# Calculated net spin moments per atom for crystals of four elements

The rows hold 8 crystals of four elements. Their net spin moments per atom are calculated values, obtained with PBEsol+U in Quantum ESPRESSO 7.5. PBE was used for the relaxation that preceded these calculations. The mean atomic mass is not a calculated result. It follows from the formula.

| crystal | net moment per atom (μB) | mean atomic mass (u) |
|---|---|---|
| LiTiFeO4 (Imm2) | 0.00 | 24.9 |
| MnZnSb2O7 (C2) | 0.45 | 43.3 |
| Ba3CaMn4O12 (P-3m1) | 0.60 | 43.2 |
| Ba3SrMn4O12 (P-3m1) | 0.60 | 45.6 |
| Ba3Mn4PbO12 (P-3m1) | 0.60 | 51.5 |
| MnZnCd2S4 (Cm) | 0.62 | 59.2 |
| MnZnCd2Te4 (Cm) | 0.62 | 106.9 |
| Cs4MnCoS4 (I222) | 0.80 | 77.4 |

Net spin moment per atom and mean atomic mass go together, as a rule. A larger net spin moment per atom mostly comes with a higher mean atomic mass. Ba3CaMn4O12 breaks the tendency. With 0.60 μB, its net spin moment per atom is larger than the 0.45 μB of MnZnSb2O7. Its mean atomic mass of 43.2 u is lower than the 43.3 u of MnZnSb2O7. At the top for net spin moment per atom stands Cs4MnCoS4, with 0.80 μB. At the bottom stands LiTiFeO4, with 0.00 μB.